Table of density of states near the Fermi level, volume per atom and density for crystals of three elements

This table holds 15 crystals of three elements. Each row gives the density of states near the Fermi level, volume per atom and density, calculated with PBE in VASP.

```
crystal            DOS within 0.2 eV of the Fermi level (states/eV per atom)  volume per atom (Å³)  density (g/cm³)
PdWSi (I4mm)                                                            0.92                14.496           12.155
ScAl2P3 (P-6m2)                                                         0.18                17.137            3.098
AlCu2Mo (P4/mmm)                                                        0.31                13.449            7.718
VPdGe (P4/nmm)                                                          0.96                15.193            8.379
Fe3Co2Pd5 (C2/m)                                                        0.89                13.643            9.950
Nb2VSn (Ama2)                                                           1.40                17.723            8.326
LiNdHg2 (Heusler)                                                       2.10                24.886            9.214
ZrWN2 (R-3m)                                                            0.47                11.093           11.342
BaSrSn (Imm2)                                                           1.06                42.766            4.448
Hf3NbC4 (R-3m)                                                          0.25                12.190           11.518
NiPtSe2 (P-3m1)                                                         0.67                17.304            9.877
Fe2PdPt (P4/mmm)                                                        0.66                13.917           12.325
TiMoGe (R3m)                                                            0.96                17.797            6.732
VAlB4 (Pmmm)                                                            0.32                 8.085            4.148
TiFeH2 (Pmma)                                                           0.71                 7.795            5.631
```

Crystals with a larger volume per atom mostly have a higher density of states near the Fermi level as well. An exception is ScAl2P3 against TiFeH2. Its volume per atom is larger (17.137 Å³ against 7.795 Å³), yet its density of states near the Fermi level is lower (0.18 states/eV per atom against 0.71 states/eV per atom). TiFeH2 shows the smallest volume per atom, 7.795 Å³. BaSrSn shows the largest, 42.766 Å³.